For 14 crystals that contain gold, the table gives the densities of states near the Fermi level as LDA calculations in FLEUR MaX-R8.1 yield them. The mean atomic mass in the table follows from the formula and not from the calculations.

<table>
<tr><th>crystal</th><th>structure</th><th>DOS within 0.2 eV of the Fermi level (states/eV per atom)</th><th>mean atomic mass (u)</th></tr>
<tr><td>Li3Au</td><td>Fm-3m</td><td>0.33</td><td>54</td></tr>
<tr><td>Sc3AuN</td><td>Pm-3m</td><td>1.31</td><td>69</td></tr>
<tr><td>Na2Au</td><td>I4/mcm</td><td>0.29</td><td>81</td></tr>
<tr><td>Mg2AgAu</td><td>Heusler</td><td>0.26</td><td>88</td></tr>
<tr><td>Li2AgAuSn2</td><td>P-6m2</td><td>0.27</td><td>93</td></tr>
<tr><td>Au2Cl3</td><td>R-3c</td><td>0.86</td><td>100</td></tr>
<tr><td>In3Ag2Au</td><td>Amm2</td><td>0.29</td><td>126</td></tr>
<tr><td>NiAu</td><td>P6/mmm</td><td>1.11</td><td>128</td></tr>
<tr><td>Ag2AuSn3</td><td>Cmmm</td><td>0.38</td><td>128</td></tr>
<tr><td>Ag2AuSb3</td><td>Amm2</td><td>0.44</td><td>130</td></tr>
<tr><td>Au2ICl</td><td>R-3m</td><td>0.41</td><td>139</td></tr>
<tr><td>Cd2Au</td><td>I4/mcm</td><td>0.35</td><td>141</td></tr>
<tr><td>AgAu5Sn2</td><td>Pm</td><td>0.26</td><td>166</td></tr>
<tr><td>Au3Sn</td><td>P-6m2</td><td>0.32</td><td>177</td></tr>
</table>

Of the crystals in the table, 6 contain silver. Their mean density of states near the Fermi level is 0.32 states/eV per atom, against 0.62 states/eV per atom for the remainder. In this set, the mean atomic mass does not follow the density of states near the Fermi level in any recognizable way.